Computed formation energy and band gap for crystals of space group I-42m

The table below has 8 crystals of space group I-42m in it. The columns are formation energy and band gap. None of it is measured. It all comes from r2SCAN runs in VASP. These results say nothing about whether the crystals can be made. Some of them have only been proposed on paper.

| crystal | formation energy (eV/atom) | band gap (eV) |
|---|---|---|
| K3AsS4 | -0.93 | 2.64 |
| CaZn3O4 | -1.98 | 1.92 |
| Al3InSb4 | -0.25 | 1.30 |
| CaCu2GeTe4 | -0.47 | 0.80 |
| ZnAg2SnS4 | -0.48 | 0.67 |
| Cu3SbTe4 | -0.10 | 0.00 |
| Au2HgSiTe4 | -0.07 | 0.00 |
| Hg4Te3Se | -0.20 | 0.00 |

Now group them. Crystals that contain tellurium: 4 of them, mean band gap 0.20 eV. All the others: mean band gap 1.63 eV. The band gap and the formation energy mostly pull in opposite directions. The crystals with the larger band gap tend to have the lower formation energy. Here's an exception. The band gap of Al3InSb4, 1.30 eV, is larger than the 0.67 eV of ZnAg2SnS4. Even so, the formation energy of Al3InSb4 is higher: -0.25 eV/atom, where ZnAg2SnS4 has -0.48 eV/atom.